Below are 15 crystals that contain gold. We calculated their density and mean nearest-neighbour distance with PBE, using Quantum ESPRESSO 7.5.

\begin{tabular}{lrrr}
\hline
crystal & structure & density (g/cm³) & mean nearest-neighbour distance (Å) \\
\hline
BeAu4S6 & R-3m & 6.4 & 2.396 \\
Be5Au & F-43m & 7.1 & 2.279 \\
Au2GePbSe4 & I-4 & 7.1 & 2.564 \\
Au4N3Cl3 & C2 & 8.0 & 2.144 \\
Au4Br2N3Cl & C2 & 8.2 & 2.171 \\
CoAuSe2C2 & Pc & 8.8 & 1.997 \\
LiCuAu & Imma & 9.0 & 2.669 \\
ScZn2Au & Heusler & 9.4 & 2.779 \\
AuBi4 & P4/nbm & 11.4 & 3.047 \\
FeAuPd6 & P4/mmm & 12.0 & 2.741 \\
AuIrGe2 & Pmn2\_1 & 12.8 & 2.506 \\
ZnAu2 & cubic Laves & 13.1 & 2.898 \\
NbAu & CsCl type & 13.2 & 2.870 \\
AgAu3 & Cu3Au type & 16.3 & 2.932 \\
NiAu3 & Cu3Au type & 16.6 & 2.841 \\
\hline
\end{tabular}

CoAuSe2C2 has the smallest mean nearest-neighbour distance of all entries. AuBi4 has the largest mean nearest-neighbour distance. As a rule, a higher density comes with a larger mean nearest-neighbour distance. There may be exceptions. Take CoAuSe2C2 and BeAu4S6. The density of CoAuSe2C2 is higher (8.8 g/cm³ vs. 6.4 g/cm³), but its mean nearest-neighbour distance is smaller (1.997 Å vs. 2.396 Å). This goes against the trend.